**Calculated ionisation energy, electron affinity and band gap of films with (0001) faces**

The table lists the ionisation energy, electron affinity and band gap of 8 films with (0001) faces. All values were calculated with HSE03 in VASP 6.6.1. Before these calculations, the geometries were relaxed with PBEsol.

```json
[
  {"crystal": "MgTi2SnO6(0001)", "crystal structure": "–", "film": "9 Å, Sn at the surface", "ionisation energy (eV)": 6.4, "electron affinity (eV)": 2.6, "band gap (eV)": 3.77},
  {"crystal": "SrMgTi2O6(0001)", "crystal structure": "–", "film": "9 Å, Sr at the surface", "ionisation energy (eV)": 4.0, "electron affinity (eV)": 0.8, "band gap (eV)": 3.15},
  {"crystal": "Sc2O3(0001)", "crystal structure": "–", "film": "7 Å, O at the surface", "ionisation energy (eV)": 9.4, "electron affinity (eV)": 3.0, "band gap (eV)": 6.36},
  {"crystal": "MgTiO3(0001)", "crystal structure": "–", "film": "9 Å, Mg at the surface", "ionisation energy (eV)": 6.9, "electron affinity (eV)": 1.9, "band gap (eV)": 5.00},
  {"crystal": "MgTi2GeO6(0001)", "crystal structure": "–", "film": "9 Å, Ge at the surface", "ionisation energy (eV)": 6.7, "electron affinity (eV)": 3.4, "band gap (eV)": 3.32},
  {"crystal": "YbMg2Sb2(0001)", "crystal structure": "P-3m1", "film": "14.8 Å", "ionisation energy (eV)": 4.1, "electron affinity (eV)": 2.6, "band gap (eV)": 1.53},
  {"crystal": "Te(0001)", "crystal structure": "P3_121", "film": "6.0 Å", "ionisation energy (eV)": 5.5, "electron affinity (eV)": 4.8, "band gap (eV)": 0.75},
  {"crystal": "Si3N4(0001)", "crystal structure": "P6_3/m", "film": "7.3 Å", "ionisation energy (eV)": 6.5, "electron affinity (eV)": 3.5, "band gap (eV)": 2.98}
]
```

The ionisation energy is highest for Sc2O3(0001) and lowest for SrMgTi2O6(0001). The two values are 9.4 eV and 4.0 eV. A higher ionisation energy usually goes with a larger band gap in this table. The trend fails for Te(0001) against SrMgTi2O6(0001). Ionisation energy: 5.5 eV and 4.0 eV. Band gap: 0.75 eV and 3.15 eV. The band gap of Te(0001) is smaller despite the higher ionisation energy. Split the table by whether the crystals contain magnesium. The 5 that do have a mean ionisation energy of 5.6 eV. The others have 7.1 eV.